This entry recorded the gap between filled and empty levels and maximum atomic spin moment of 10 fluorine interstitials. All values were calculated at the PBE level with Quantum ESPRESSO.

| crystal | crystal structure | defect | gap between filled and empty levels (eV) | max. spin moment of an atom (μB) |
|---|---|---|---|---|
| SiGe3O8 | P2 | F interstitial, cell of 25 atoms | 0.915 | 0.48 |
| Si3GeO8 | Cmmm | F interstitial, cell of 25 atoms | 1.321 | 0.53 |
| KInS2 | R-3m | F interstitial, cell of 29 atoms | 0.000 | 0.07 |
| GeO2 | P4_2/mnm | F interstitial, cell of 25 atoms | 1.232 | 0.55 |
| Ge3N4 | I-43d | F interstitial, cell of 29 atoms | 0.000 | 0.09 |
| TiSn3O8 | C222 | F interstitial, cell of 37 atoms | 0.846 | 0.57 |
| InAgO2 | R-3m | F interstitial, cell of 29 atoms | 0.000 | 0.12 |
| SiO2 | P4_2/mnm | F interstitial, cell of 25 atoms | 1.267 | 0.50 |
| Mg2TiGeO6 | R3 | F interstitial, cell of 41 atoms | 0.000 | 0.18 |
| Hf3GeO8 | P-43m | F interstitial, cell of 25 atoms | 0.000 | 0.10 |

Crystals with a larger maximum atomic spin moment tended to have a larger gap between filled and empty levels as well. Compared with the F interstitial in SiO2, the F interstitial in TiSn3O8 had a larger maximum atomic spin moment, 0.57 μB against 0.50 μB, but a smaller gap between filled and empty levels, 0.846 eV against 1.267 eV, contrary to the tendency. The 3 crystals that contain silicon had a mean gap between filled and empty levels of 1.168 eV, the others a mean of 0.297 eV.